Table of band gaps for crystals of space group Pmn2_1

I have now computed band gaps for 10 crystals of space group Pmn2_1 with PBEsol, running GPAW, and the results are collected in the following table. For the structures I used geometries previously relaxed with PBE. The mean atomic mass in the table is not a calculated result. It follows directly from the formula of each crystal.

\begin{tabular}{lrr}
\hline
crystal & band gap (eV) & mean atomic mass (u) \\
\hline
Ga2SbP & 0.00 & 73.0 \\
CoNiSiGe & 0.00 & 54.6 \\
CoPdSiGe & 0.00 & 66.5 \\
CoPtSiGe & 0.00 & 88.7 \\
Si3Sn & 0.15 & 50.7 \\
HfWO5 & 0.90 & 63.2 \\
SnSiO4 & 1.45 & 35.1 \\
GaAlN2 & 2.78 & 31.2 \\
CdSO4 & 2.83 & 34.7 \\
CsClO3 & 5.26 & 43.3 \\
\hline
\end{tabular}

As far as I can see, the mean atomic mass tends to run against the band gap: where the band gap is larger, the mean atomic mass is usually lower. The trend does not hold for CsClO3 and GaAlN2. Although the band gap of CsClO3 is larger (5.26 eV compared with 2.78 eV), its mean atomic mass of 43.3 u is higher than the 31.2 u of GaAlN2.

I expect these band gaps to be on the low side, since PBEsol usually gives band gaps smaller than measured. Some of these crystals exist only on paper, and calculations of this kind cannot show whether each of them can be made.